**Band gaps of crystals of space group Fd-3m that contain oxygen**

Calculations with RPBE, run in SIESTA, provide the band gaps of the 7 crystals of space group Fd-3m that contain oxygen in the table below. We use crystal structures that PBEsol relaxed beforehand. The mean atomic mass in the table follows from the formula rather than from the calculations.

| crystal | band gap (eV) | mean atomic mass (u) |
|---|---|---|
| Ta2Sn2O7 | 1.436 | 64.7 |
| Ta2Cd2O7 | 2.291 | 63.5 |
| RbOs2O6 | 0.000 | 62.4 |
| RbRe2O6 | 0.000 | 61.5 |
| Ca2Ta2O7 | 2.313 | 50.4 |
| Y2Ti2O7 | 2.884 | 35.0 |
| RbFe2O6 | 0.000 | 32.6 |

Although the mean atomic mass of Ta2Cd2O7 (63.5 u) almost equals that of RbOs2O6 (62.4 u), their band gaps differ clearly: 2.291 eV against 0.000 eV. Across the table, the mean atomic mass and the band gap vary without any evident connection. Crystals that contain rubidium, 3 in this table, reach a mean band gap of 0.000 eV, while the others average 2.231 eV.

RPBE usually gives band gaps that are smaller than the measured values.